Calculated Poisson's ratio, maximum zone-centre phonon frequency without LO shift and minimum optical phonon frequency of crystals of space group Cm

The table below gives Poisson's ratio, maximum zone-centre phonon frequency without LO shift and minimum optical phonon frequency for 15 crystals of space group Cm. All values were obtained from PET-OMAD-S calculations carried out in UPET 0.3.1.

| crystal | Poisson's ratio | max. phonon at Γ, no LO shift (cm⁻¹) | min. optical phonon at Γ (cm⁻¹) |
|---|---|---|---|
| W2Si3Ge | 0.192 | 409 | 126.5 |
| Si5SnC6 | 0.206 | 876 | 129.0 |
| Sc3SbTe5Se | 0.211 | 252 | 51.5 |
| Zr5HfC3N3 | 0.231 | 638 | 130.0 |
| NbWAsP3 | 0.246 | 415 | 140.1 |
| Ge11C3 | 0.249 | 620 | 66.3 |
| Ge11Sn3 | 0.271 | 266 | 44.5 |
| Nb3AsP2 | 0.279 | 393 | 111.4 |
| Si2Ge3Pb | 0.286 | 375 | 28.6 |
| In5AsP4 | 0.292 | 332 | 53.1 |
| In4Sb2AsP | 0.305 | 296 | 32.4 |
| HfSi5Ge5C | 0.322 | 704 | 58.7 |
| GeSn3Pb3 | 0.331 | 191 | 17.2 |
| Cu5AuSn4Bi2 | 0.340 | 235 | 35.7 |
| Cd6HgTe6Se | 0.355 | 174 | 20.6 |

The values of the minimum optical phonon frequency span a range between GeSn3Pb3, at 17.2 cm⁻¹, and NbWAsP3, at 140.1 cm⁻¹. A higher minimum optical phonon frequency is mostly accompanied by a higher maximum zone-centre phonon frequency without LO shift in this set, though not in every case. Sc3SbTe5Se runs against this trend. Its minimum optical phonon frequency is higher than that of Si2Ge3Pb (51.5 cm⁻¹ against 28.6 cm⁻¹), yet its maximum zone-centre phonon frequency without LO shift is lower (252 cm⁻¹ against 375 cm⁻¹). The same kind of deviation appears for W2Si3Ge relative to HfSi5Ge5C, since W2Si3Ge combines a higher minimum optical phonon frequency (126.5 cm⁻¹, compared with 58.7 cm⁻¹) with a lower maximum zone-centre phonon frequency without LO shift (409 cm⁻¹, compared with 704 cm⁻¹). Although the minimum optical phonon frequency of W2Si3Ge (126.5 cm⁻¹) is close to that of Si5SnC6 (129.0 cm⁻¹), their maximum zone-centre phonon frequencies without LO shift differ clearly, at 409 cm⁻¹ and 876 cm⁻¹.